# Calculated Poisson's ratio, longitudinal speed of sound, transverse speed of sound and volume per atom for crystals of space group R3

The table lists the Poisson's ratio, longitudinal speed of sound, transverse speed of sound and volume per atom of 13 crystals of space group R3, calculated with PET-OMat-S in UPET.

| crystal | Poisson's ratio | longitudinal speed of sound (km/s) | transverse speed of sound (km/s) | volume per atom (Å³) |
|---|---|---|---|---|
| Al4NiCu3 | 0.41 | 5.27 | 2.06 | 13.2 |
| GaIn3S6 | 0.36 | 4.70 | 2.21 | 21.8 |
| Fe2RuBiO6 | 0.35 | 5.45 | 2.59 | 12.0 |
| IrRu3Ge4 | 0.35 | 4.58 | 2.21 | 14.8 |
| TiCo2SnO6 | 0.33 | 6.39 | 3.24 | 11.2 |
| Ru3WGe4 | 0.33 | 5.00 | 2.54 | 15.0 |
| LaTi2SbO6 | 0.30 | 5.29 | 2.81 | 12.9 |
| MgCdGePbO6 | 0.30 | 5.57 | 2.97 | 12.1 |
| AlFe2SbO6 | 0.30 | 7.09 | 3.79 | 10.7 |
| LiHf2FeO6 | 0.29 | 5.52 | 3.01 | 11.6 |
| LaFe2BiO6 | 0.28 | 5.29 | 2.93 | 12.7 |
| Li2ZrMoO6 | 0.25 | 6.41 | 3.69 | 11.0 |
| Ca3SiGe5 | 0.23 | 4.88 | 2.89 | 23.3 |

The Poisson's ratio and the transverse speed of sound largely move in opposite directions. AlFe2SbO6 and Ca3SiGe5 go against this tendency: AlFe2SbO6 has the higher Poisson's ratio (0.30 against 0.23), yet its transverse speed of sound is higher (3.79 km/s against 2.89 km/s). Of all entries, Al4NiCu3 reaches the highest Poisson's ratio (0.41), while Ca3SiGe5 stays at the lowest (0.23).